**The band gaps of crystals that contain oxygen**

For 10 crystals that contain oxygen, the following table gives the band gaps as calculated with MS1 in VASP. The crystal structures had been relaxed beforehand with r2SCAN. We did not calculate the mean atomic mass. It is simply worked out from the chemical formula.

| crystal | band gap (eV) | mean atomic mass (u) |
|---|---|---|
| CaZnC2O6 (R-3) | 4.71 | 23 |
| TiSiO4 (I4_1md) | 2.21 | 23 |
| CaCdC2O6 (R-3) | 4.23 | 27 |
| V2ZnO6 (C2/m) | 2.45 | 29 |
| TiWSi2O8 (Pmm2) | 0.00 | 35 |
| SrNi3O4 (P4/mmm) | 0.00 | 41 |
| SrCu3O4 (P4/mmm) | 0.00 | 43 |
| SrCuO2 (Cmcm) | 0.00 | 46 |
| WSiO4 (I4_1md) | 0.56 | 46 |
| Sr2MnO3 (Immm) | 0.00 | 46 |

The band gap and the mean atomic mass mostly pull in opposite directions here: a larger band gap usually comes with a lower mean atomic mass. WSiO4 goes against this: its band gap is larger than that of TiWSi2O8 (0.56 eV against 0.00 eV), yet its mean atomic mass is higher (46 u against 35 u).